The following table gives calculated minimum direct gap, ionisation energy and mean nearest-neighbour distance for 13 films with (100) faces. The calculations used PBEsol and were carried out in GPAW.

| crystal | crystal structure | film | minimum direct gap (eV) | ionisation energy (eV) | mean nearest-neighbour distance (Å) |
|---|---|---|---|---|---|
| BaHfTe3(100) | Pnma | 12.0 Å | 0.61 | 5.1 | 2.9099 |
| In3As2P(100) | I-4m2 | 8.5 Å | 0.93 | 5.0 | 2.5725 |
| NaLiGa2Te4(100) | I-4 | 10.1 Å | 1.57 | 5.3 | 2.6472 |
| ZrTiO4(100) | C2 | 7.3 Å | 3.13 | 7.6 | 1.8786 |
| LaTaSi2O8(100) | I-4m2 | 6.9 Å | 3.30 | 7.3 | 1.7397 |
| In2PN(100) | – | 8 Å, P at the surface | 0.92 | 5.3 | 2.2112 |
| KAg2SbTe4(100) | I-42m | 18.3 Å | 0.38 | 4.6 | 2.8146 |
| NbSi2BiO8(100) | I-4m2 | 3.4 Å | 1.19 | 6.5 | 1.7201 |
| Sr2Zn2SbAsF2(100) | – | 8 Å, Sb at the surface | 0.54 | 3.3 | 2.4480 |
| KLaTiO4(100) | P4/nmm | 9.5 Å | 2.57 | 4.5 | 2.0996 |
| LiGaS2(100) | Pmn2_1 | 13.3 Å | 2.35 | 6.0 | 2.2568 |
| In2CuPS2(100) | I-4m2 | 8.0 Å | 0.37 | 4.9 | 2.3813 |
| HfTiO4(100) | Pmn2_1 | 3.9 Å | 4.32 | 7.6 | 1.8381 |

The mean nearest-neighbour distance spans a range from 1.7201 Å for NbSi2BiO8(100) up to 2.9099 Å for BaHfTe3(100). Sorting by mean nearest-neighbour distance and by minimum direct gap gives broadly opposite orders, since crystals with a larger mean nearest-neighbour distance tend to have a smaller minimum direct gap. BaHfTe3(100) and In2CuPS2(100) go against this tendency. The mean nearest-neighbour distance of BaHfTe3(100) (2.9099 Å) is larger than that of In2CuPS2(100) (2.3813 Å), yet its minimum direct gap (0.61 eV) is larger than the minimum direct gap of In2CuPS2(100) (0.37 eV). Although the mean nearest-neighbour distance of LaTaSi2O8(100) (1.7397 Å) almost matches that of NbSi2BiO8(100) (1.7201 Å), the minimum direct gap does not: 3.30 eV against 1.19 eV.